This table holds calculated values of the distance to the site's neighbours and density of states near the Fermi level for 12 point defects in crystals that contain hafnium, obtained with PBE+D3(BJ) in the unnamed plane-wave code.

| crystal | crystal structure | defect | mean distance to neighbours (Å) | DOS within 0.4 eV of the Fermi level (states/eV per atom) |
|---|---|---|---|---|
| HfTiTe4 | P-3m1 | Ta-doped, cell of 24 atoms | 2.81 | 0.43 |
| ZrHfTe2Se2 | P3m1 | 12.5% Bi | 3.08 | 0.33 |
| Hf2Te2SeS | Cm | I-doped, cell of 24 atoms | 2.94 | 0.24 |
| HfTe2 | CdI2 type | Bi-doped, −2% biaxial strain in the (0001) plane, cell of 27 atoms | 2.99 | 0.35 |
| ZrHf2Te3Se3 | P3m1 | Ta-doped, cell of 36 atoms | 2.72 | 0.28 |
| HfNbSnS6 | P3m1 | Ta-doped, cell of 36 atoms | 2.47 | 0.30 |
| HfTaSeS3 | P3m1 | Nb-doped, cell of 24 atoms | 2.48 | 0.39 |
| HfTaSe3S | Cm | 16.7% Sb | 2.83 | 0.36 |
| Hf3WSe8 | Pmm2 | Br-doped, cell of 24 atoms | 2.77 | 0.50 |
| HfTiSe2S2 | P2/m | 12.5% As | 2.61 | 0.26 |
| Hf2TeSe2S | P3m1 | 25% I | 2.92 | 0.27 |
| HfNbS4 | P-3m1 | Ta-doped, cell of 24 atoms | 2.48 | 0.34 |

We find no clear connection between the distance to the site's neighbours and the density of states near the Fermi level of these crystals. Of the crystals in the table, 6 contain tellurium. Their mean distance to the site's neighbours is 2.91 Å, that of the others 2.61 Å. The distance to the site's neighbours is largest for ZrHfTe2Se2 with 12.5% Bi, at 3.08 Å, and smallest for Ta-doped HfNbSnS6, at 2.47 Å.